# Mean nearest-neighbour distance, maximum zone-centre phonon frequency without LO shift and shear modulus for crystals that contain antimony

Below are the mean nearest-neighbour distance, maximum zone-centre phonon frequency without LO shift and shear modulus of 19 crystals that contain antimony. These were computed, not measured. We used PET-MAD-S 1.6+D3(BJ) as run in UPET 0.3.1.

| crystal | structure | mean nearest-neighbour distance (Å) | max. phonon at Γ, no LO shift (cm⁻¹) | shear modulus (GPa) |
|---|---|---|---|---|
| NaHgSb | P6_3/mmc | 3.005 | 148 | 14 |
| BiSbTe3 | R3m | 3.056 | 169 | 16 |
| Ca2AgSb | Heusler | 3.235 | 179 | 24 |
| Sb2Te3 | R-3m | 3.025 | 180 | 18 |
| BiSb3Te3Se3 | Cm | 2.859 | 193 | 18 |
| BiSb3Te3Se3 | R3m | 2.936 | 194 | 18 |
| Bi3SbSe6 | R3m | 2.872 | 201 | 20 |
| InSbSe3 | R3m | 2.763 | 214 | 14 |
| Ga2InSb3 | Cm | 2.669 | 219 | 27 |
| Ga3InSb4 | P3m1 | 2.662 | 222 | 27 |
| Sb4Te3S3 | C2/m | 2.766 | 245 | 18 |
| In3SbAsP | Imm2 | 2.633 | 293 | 25 |
| AlIn4Sb5 | R3m | 2.764 | 313 | 22 |
| AlGaIn3Sb5 | Cm | 2.696 | 314 | 23 |
| Al5Sb4As | I-4 | 2.567 | 333 | 30 |
| Ga3In3Sb2P4 | Cm | 2.448 | 353 | 33 |
| Ga4SbAsP2 | I-4 | 2.403 | 359 | 42 |
| Al3Sb2As | P3m1 | 2.556 | 362 | 31 |
| BiSbN2F2 | C2/c | 2.074 | 712 | 40 |

Shear modulus and mean nearest-neighbour distance tended to move in opposite directions. A higher shear modulus usually came with a smaller mean nearest-neighbour distance. The tendency failed for Ca2AgSb and InSbSe3. Ca2AgSb had a higher shear modulus (24 GPa against 14 GPa). But its mean nearest-neighbour distance of 3.235 Å was larger than the 2.763 Å of InSbSe3. Among the crystals that contain phosphorus, 3 in all, the shear modulus averaged 33 GPa. The remaining crystals averaged 22 GPa. The results did not tell us which crystals can be made. Some of them exist only on paper.